Table of density and mean nearest-neighbour distance: crystals of space group Cm that contain nitrogen

Using MACE and MACE-MPA-0, the density and mean nearest-neighbour distance were calculated for 9 crystals of space group Cm that contain nitrogen. The results are tabulated below. The mean atomic mass is not a calculated result but follows directly from the chemical formula.

| crystal | density (g/cm³) | mean atomic mass (u) | mean nearest-neighbour distance (Å) |
|---|---|---|---|
| GaPN2O | 3.93 | 29 | 1.661 |
| AlGa3Sb2N2 | 5.53 | 63 | 2.161 |
| AlGa2InP3N | 4.18 | 49 | 2.177 |
| ScGa2BN4 | 4.86 | 31 | 1.775 |
| YAl3Ga2N6 | 4.52 | 33 | 1.936 |
| Y2Al3GaN6 | 4.36 | 34 | 1.967 |
| Al4GaBN6 | 3.77 | 23 | 1.796 |
| Al4GaInN6 | 4.48 | 31 | 1.923 |
| GaInBN3 | 6.21 | 40 | 1.779 |

Crystals with a higher mean atomic mass tend to have a larger mean nearest-neighbour distance as well, although the trend is not without exceptions. One departure concerns ScGa2BN4 and Al4GaBN6. The mean atomic mass is 31 u for ScGa2BN4 and 23 u for Al4GaBN6, while the mean nearest-neighbour distance is 1.775 Å and 1.796 Å respectively, so the mean nearest-neighbour distance of ScGa2BN4 is smaller despite the higher mean atomic mass. A further exception is GaInBN3 compared with YAl3Ga2N6: the mean atomic mass of GaInBN3 is higher (40 u against 33 u), yet its mean nearest-neighbour distance is smaller (1.779 Å against 1.936 Å). Among the crystals listed, AlGa2InP3N has the largest mean nearest-neighbour distance, at 2.177 Å, while GaPN2O has the smallest, at 1.661 Å. These results do not indicate whether every crystal listed can be made. Some of them exist only on paper.